**Electron affinity, surface energy relative to the bulk and H2, band gap and ionisation energy of films with (11-20) faces that contain germanium**

Here we look at 6 films with (11-20) faces that contain germanium. The table shows their electron affinity, surface energy relative to the bulk and H2, band gap and ionisation energy. We calculated these values with PBE, using CP2K.

| crystal | crystal structure | film | electron affinity (eV) | surface energy against bulk and H2 (J/m²) | band gap (eV) | ionisation energy (eV) |
|---|---|---|---|---|---|---|
| SiGe2Sn3(11-20) | P3m1 | 4.3 Å, H-capped | 3.49 | 0.3 | 1.599 | 5.1 |
| SiGe(11-20) | R3m | 6.0 Å, H-capped | 3.28 | 0.2 | 1.525 | 4.8 |
| Si2GeSn(11-20) | P3m1 | 8.2 Å, H-capped | 3.36 | 0.2 | 1.459 | 4.8 |
| SiGe4Sn(11-20) | P3m1 | 6.1 Å, H-capped | 3.60 | 0.3 | 1.145 | 4.7 |
| SiGe2Sn(11-20) | R3m | 8.3 Å, H-capped | 3.63 | 0.2 | 1.015 | 4.6 |
| Ge3Sn(11-20) | R3m | 8.5 Å, H-capped | 3.84 | 0.3 | 0.664 | 4.5 |

Now compare the ionisation energy with the band gap. Crystals with a higher ionisation energy mostly have a larger band gap as well. This is a tendency, not a strict rule. Which crystal has the largest band gap? The answer is SiGe2Sn3(11-20), with 1.599 eV. The smallest band gap is found for Ge3Sn(11-20), with 0.664 eV.